# Computed maximum atomic spin moment and lattice parameter a of crystals of space group Fd-3m that contain oxygen

In VASP, we ran PBE+U calculations on 14 crystals of space group Fd-3m that contain oxygen. The table holds the resulting maximum atomic spin moment and lattice parameter a. You do not need a calculation for the mean atomic mass: it is determined by the formula alone.

```
crystal	max. spin moment of an atom (μB)	mean atomic mass (u)	a (Å)
Gd2Pt2O7	6.84	74	10.370
Gd2Hf2O7	6.84	71	10.595
Gd2Sn2O7	6.84	60	10.593
Mn2Hg2OF6	4.60	58	10.859
Mn2Tl2O7	3.22	57	10.077
Gd2Zr2O7	6.84	55	10.643
Fe2Ir2O7	4.21	55	9.833
Mn2Ir2O7	4.54	55	10.030
Gd2Mn2O7	6.84	49	10.132
Gd2Ti2O7	6.84	47	10.266
Cr2Sb2O7	3.79	42	10.256
V2In2O7	1.00	40	9.985
Mn2Ni2O7	4.20	31	9.501
LiFeO2	4.28	24	8.435
```

If you compare the mean atomic mass and the lattice parameter a column, you will see that a higher mean atomic mass mostly goes with a larger lattice parameter a. One exception is Fe2Ir2O7, whose mean atomic mass of 55 u is higher than the 42 u of Cr2Sb2O7, whilst its lattice parameter a, 9.833 Å, is smaller than 10.256 Å.